### Computed bulk modulus, longitudinal speed of sound and Young's modulus for crystals that contain oxygen

Here we look at 8 crystals that contain oxygen. For each one, MACE-MPA-0 calculations in MACE gave the bulk modulus, longitudinal speed of sound and Young's modulus shown in the table.

```
crystal           bulk modulus (GPa)  longitudinal speed of sound (km/s)  Young's modulus (GPa)
TiSiGe2O8 (Pmmn)               218.8                                 8.9                    344
LiPTeO6 (Imma)                 134.2                                 8.0                    228
HfNbO4 (R-3m)                  273.3                                 6.8                    254
YScIn2O6 (R3)                  151.5                                 6.4                    163
MgMnSO (Cm)                     87.6                                 6.0                     58
CaHfTa2O8 (P2)                 144.5                                 5.3                    147
Na7AgB4O10 (P1)                 50.0                                 5.2                     56
Na2TeO3 (P-3)                   31.1                                 3.7                     41
```

In most cases a crystal with a higher longitudinal speed of sound than another also has a higher Young's modulus. Not every pair follows this. For LiPTeO6 and HfNbO4 the longitudinal speed of sound is 8.0 km/s and 6.8 km/s, and the Young's modulus is 228 GPa and 254 GPa, so LiPTeO6 has the higher longitudinal speed of sound but the lower Young's modulus. The highest Young's modulus in the table belongs to TiSiGe2O8 (344 GPa), the lowest to Na2TeO3 (41 GPa).